## Comparing crystals of space group C2/m by band gaps

Here the calculated band gaps are shown for 9 crystals of space group C2/m. The values come from PBEsol calculations carried out in GPAW. The calculations start from structures that were relaxed earlier with PBE. No calculation is involved in the mean atomic mass, which is obtained from the formula. The band gaps obtained with PBEsol usually fall below those found in measurements.

```
crystal	band gap (eV)	mean atomic mass (u)
Li5TaO5	3.7	26.9
Al2Ga2SiO8	3.1	26.9
Y2Si2O7	4.7	31.5
Al3InN4	2.8	31.5
Li5TaS5	0.8	34.2
Li5TaSe5	0.5	55.5
Sr2SnPbO6	0.8	59.7
NbW3Si8	0.0	72.4
InCuSe2	0.0	84.1
```

A steady fall in the band gap is seen in the series Li5TaO5 3.7 eV, Li5TaS5 0.8 eV, Li5TaSe5 0.5 eV, where one element is replaced by the next one down its group. In this table, a larger band gap mostly goes along with a lower mean atomic mass.

One exception is Y2Si2O7 compared with Al2Ga2SiO8: its band gap is larger, 4.7 eV against 3.1 eV, but its mean atomic mass of 31.5 u is higher than the 26.9 u of Al2Ga2SiO8. The 4 crystals that contain oxygen have a mean band gap of 3.1 eV, against 0.8 eV for the rest.